# Crystals that contain silver, computed mean nearest-neighbour distance and bulk modulus

The table lists mean nearest-neighbour distance and bulk modulus for 12 crystals that contain silver. All values were calculated with PBEsol in VASP 6.6.1.

| crystal | mean nearest-neighbour distance (Å) | bulk modulus (GPa) |
|---|---|---|
| InNiAg (P3m1) | 2.67 | 127.8 |
| Ag5Sn (R32) | 2.90 | 107.7 |
| AgPb3 (Cu3Au type) | 3.35 | 55.4 |
| Cs2ScAgCl6 (P4/mmm) | 2.69 | 23.3 |
| ZnAg (R-3m) | 2.75 | 111.4 |
| InTlAg2S4 (I-4) | 2.50 | 60.2 |
| ZnGaAgSe3 (Cm) | 2.44 | 61.3 |
| Co3Ag (Cu3Au type) | 2.57 | 189.2 |
| ZnAg3 (Cu3Au type) | 2.83 | 116.3 |
| LiAgS (half-Heusler) | 2.55 | 61.5 |
| InAgSn (P3m1) | 2.86 | 60.9 |
| AgAuSe (Cmcm) | 2.54 | 39.6 |

The mean nearest-neighbour distance varies without clear relation to the bulk modulus. Co3Ag has the highest bulk modulus in the table, 189.2 GPa. The lowest bulk modulus belongs to Cs2ScAgCl6, with 23.3 GPa.